**Calculated lattice parameter a, minimum optical phonon frequency and net spin moment per atom for crystals with the Heusler structure**

The table lists lattice parameter a, minimum optical phonon frequency and net spin moment per atom for 10 crystals with the Heusler structure. We compute every value with PBEsol, running VASP.

| crystal | a (Å) | min. optical phonon at Γ (cm⁻¹) | net moment per atom (μB) |
|---|---|---|---|
| HfVMn2 | 5.9574 | 226 | 0.11 |
| HfVFe2 | 5.9420 | 209 | 0.23 |
| ZnCo2As | 5.7095 | 180 | 0.32 |
| Co2NiSn | 5.8453 | 162 | 0.61 |
| AgPd2Ru | 6.2277 | 138 | 0.65 |
| MnAlCu2 | 5.8460 | 158 | 0.86 |
| MnInNi2 | 5.9597 | 157 | 1.03 |
| MnPt2Sb | 6.4133 | 62 | 1.04 |
| InFeCo2 | 5.8836 | 180 | 1.27 |
| FeCoPd2 | 5.9460 | 140 | 1.39 |

HfVMn2 has the highest minimum optical phonon frequency in the table, 226 cm⁻¹, and MnPt2Sb has the lowest, 62 cm⁻¹. The table shows a clear tendency. Crystals whose minimum optical phonon frequency is higher mostly have a net spin moment per atom that is smaller. InFeCo2 breaks this: its minimum optical phonon frequency is 180 cm⁻¹ against 138 cm⁻¹ for AgPd2Ru, so it has the higher minimum optical phonon frequency, yet its net spin moment per atom of 1.27 μB is larger than the 0.65 μB of AgPd2Ru. Compare AgPd2Ru and FeCoPd2. Their minimum optical phonon frequency is nearly equal (138 cm⁻¹ and 140 cm⁻¹), while their net spin moment per atom is clearly apart (0.65 μB and 1.39 μB).